Listed below are the surface energy and mean nearest-neighbour distance of 10 films that contain indium. The values were calculated with MACE 0.3.16 at the MACE-MPA-0 level.

| crystal | crystal structure | film | surface energy (J/m²) | mean nearest-neighbour distance (Å) |
|---|---|---|---|---|
| InBi(001) | P4/nmm | 20.1 Å | 0.13 | 3.112 |
| GaIn2Sb3(100) | I-4m2 | 9.2 Å | 0.39 | 2.765 |
| In4NiAg(100) | I422 | 13.3 Å | 0.48 | 2.750 |
| In5Sb3AsP(11-20) | R3m | 6.7 Å | 0.40 | 2.688 |
| GaInAs2(11-20) | R3m | 8.4 Å | 0.45 | 2.520 |
| AlIn2As2P(010) | Cm | 6.3 Å | 0.56 | 2.461 |
| InBSb2(11-20) | P3m1 | 4.0 Å | 0.24 | 2.381 |
| In6PN5(10-10) | P31m | 16.4 Å | 1.11 | 2.183 |
| GaInCu2O4(10-10) | P-3m1 | 5.4 Å | 0.55 | 1.902 |
| ScAl2InO6(010) | P2_1/c | 7.7 Å | 1.01 | 1.821 |

- A higher surface energy is generally accompanied by a smaller mean nearest-neighbour distance, although the trend is not strict.
- One counterexample is found in In4NiAg(100), whose surface energy is higher than that of InBSb2(11-20) (0.48 J/m² against 0.24 J/m²) while its mean nearest-neighbour distance is larger (2.750 Å against 2.381 Å).
- The mean nearest-neighbour distances range from 1.821 Å for ScAl2InO6(010) to 3.112 Å for InBi(001).